For 19 crystals that contain cobalt, the density, mean nearest-neighbour distance and maximum atomic spin moment were calculated with r2SCAN, using the unnamed code. The results are given in the table below. Unlike the other columns, the mean atomic mass is not calculated but taken from the formula.

```
crystal               mean atomic mass (u)  density (g/cm³)  mean nearest-neighbour distance (Å)  max. spin moment of an atom (μB)
Mn3AlCo4 (Im-3m)                        53            7.787                               2.4554                             2.967
Co7Ni2 (P-31m)                          59            9.160                               2.4615                             2.010
MnFe3CoNi3 (Pmm2)                       57            8.220                               2.4124                             3.448
TiAl2Co (Heusler)                       40            4.880                               2.6093                             0.825
Mn2CoNi12Pt (I4/mmm)                    67            9.837                               2.4882                             3.603
CoW (CsCl type)                        121           14.941                               2.5975                             1.839
TiMnCo4Sn2 (P4/mmm)                     72            8.816                               2.5995                             3.606
Mn3Co2Ni7 (P2/m)                        58            8.461                               2.4973                             3.548
GaFe2Co (F-43m)                         60            8.502                               2.4796                             2.785
Zn5CoO6 (Cm)                            40            5.645                               1.9691                             2.432
CoNiPd4Sn2 (Pmmm)                       98           10.739                               2.7177                             1.727
Co2Ni4Pt3 (C2/m)                       104           14.003                               2.5211                             2.123
FeCoRuGe (R-3m)                         72            9.586                               2.5006                             3.183
Co2NiO4 (spinel)                        34            6.212                               1.9070                             1.504
Al2CoCu (P4/mmm)                        44            6.022                               2.4854                             0.839
CoNi3Pd4 (R3m)                          83           10.468                               2.5658                             2.163
BaCo2O3 (Cmmm)                          51            5.707                               1.9871                             0.965
Fe2CoPb (F-43m)                         94           11.036                               2.6430                             2.994
MnCo2Sb (Heusler)                       74            9.179                               2.5866                             3.597
```

The table shows a tendency for the mean atomic mass to be higher in crystals whose mean nearest-neighbour distance is larger. One exception concerns TiAl2Co and Mn2CoNi12Pt. The mean nearest-neighbour distance is larger for TiAl2Co (2.6093 Å) than for Mn2CoNi12Pt (2.4882 Å), while the mean atomic mass of TiAl2Co, at 40 u, is lower than that of Mn2CoNi12Pt, at 67 u.